**Band gap, volume per atom, formation energy and effective electron mass of crystals that contain tellurium**

For 11 crystals that contain tellurium, the band gap, volume per atom, formation energy and effective electron mass given below were obtained from PBEsol calculations performed in VASP 6.6.1. These calculations do not settle whether all the crystals considered can be made, and several exist only on paper.

```
crystal,band gap (eV),volume per atom (Å³),formation energy (eV/atom),electron mass (mₑ)
Ta2Te2O9 (Fdd2),2.748,13.829,-2.010,0.91
Sr2MgTeO6 (C2/m),2.653,12.432,-2.439,0.44
AlGaTeSeS (Cc),1.819,26.474,-0.636,0.36
Sr2CaTe3 (P-3m1),1.466,34.494,-1.703,0.33
Na3LiTe2 (Pn-3m),2.181,29.785,-0.894,0.22
Zn6Be2TeSeS6 (Pm),0.934,19.380,-0.707,0.18
Ca2GaAgTe4 (I-42m),1.185,36.058,-0.722,0.18
MgCdTeSe (Pmm2),1.149,30.366,-0.727,0.12
K2Ag2TeSe (P4mm),0.505,27.239,-0.611,0.12
Zn4Cd6Te3SeS6 (P1),0.742,25.157,-0.560,0.10
Zn3In3As2PTe3 (Cm),0.322,27.635,-0.290,0.03
```

The effective electron mass of Ta2Te2O9, 0.91 mₑ, is the largest effective electron mass in the set. At the other end lies Zn3In3As2PTe3, with 0.03 mₑ. In most cases, the effective electron mass is larger where the band gap is larger.

Na3LiTe2 and AlGaTeSeS run counter to this trend. The band gap is 2.181 eV for Na3LiTe2 and 1.819 eV for AlGaTeSeS, whereas the effective electron mass is 0.22 mₑ and 0.36 mₑ, so that the effective electron mass of Na3LiTe2 is smaller despite its larger band gap. Averaged over the 3 crystals that contain zinc, the effective electron mass is 0.10 mₑ. For the remaining crystals, the mean is 0.34 mₑ.